# Table of maximum shift of a host atom, defect formation energy and outward shift of the neighbours for point defects in crystals that contain chlorine

The maximum shift of a host atom, defect formation energy and outward shift of the neighbours given here for 17 point defects in crystals that contain chlorine came from r2SCAN calculations run in the unnamed code.

```
crystal        crystal structure                                       defect  max. shift of a host atom (Å)  defect formation energy (eV)  mean outward shift of neighbours (Å)
Cs2InAgBr3Cl3               Fmm2   Cl vacancy (4-fold site), cell of 29 atoms                           0.19                         2.668                                  0.18
CsRbNi2Cl6                 P-6m2   Cl vacancy (site 2 of 2), cell of 29 atoms                           0.19                         2.682                                  0.07
Ca3Cu2Cl2O4               I4/mmm                  O vacancy, cell of 43 atoms                           0.15                         2.965                                 -0.09
CaCl2O4                        –           O vacancy, sheet, cell of 27 atoms                           0.60                         0.269                                 -0.59
Na3Ag2Cl5                   Immm                 Ag vacancy, cell of 29 atoms                           0.25                         1.004                                  0.15
BaSrBiCl                  P4/mmm                 Bi vacancy, cell of 31 atoms                           0.05                         2.937                                  0.01
NaScNCl                      R3m                  N vacancy, cell of 51 atoms                           0.12                         4.666                                  0.11
Rb2WCl6                    Fm-3m                 Cl vacancy, cell of 35 atoms                           0.33                         3.424                                  0.33
Ba3CaCl4F4                  I4mm  Cl vacancy (13-fold site), cell of 23 atoms                           0.20                         4.873                                 -0.05
Cs2PtCl3F3                  Fmm2   Cl vacancy (site 2 of 2), cell of 35 atoms                           0.19                         2.074                                 -0.08
Cu3TeS3Cl                    R3m                 Te vacancy, cell of 31 atoms                           0.52                         1.765                                 -0.20
KClO3                        R3m                 Cl vacancy, cell of 44 atoms                           1.24                         1.547                                 -0.45
Li6BrClO2                 P4/mmm          Cl-on-Br antisite, cell of 40 atoms                           0.03                        -0.536                                 -0.03
TlCl                   rock salt                 Cl vacancy, cell of 31 atoms                           0.13                         1.179                                 -0.12
Na3ClO                     Pm-3m                 Cl vacancy, cell of 39 atoms                           0.04                         4.941                                  0.04
TiGaCl6                        –          Ti vacancy, sheet, cell of 31 atoms                           0.98                         4.470                                  0.19
Sc7Cl10                     C2/m   Sc vacancy (site 3 of 4), cell of 50 atoms                           0.65                        -3.190                                 -0.22
```

Knowing the defect formation energy of a crystal here gave no clear indication of its maximum shift of a host atom. The maximum shift of a host atom was largest for the Cl vacancy in KClO3 and smallest for the Cl-on-Br antisite in Li6BrClO2, with values of 1.24 Å and 0.03 Å. Only neutral defects were considered, and each energy assumes that atoms were exchanged with the pure elements.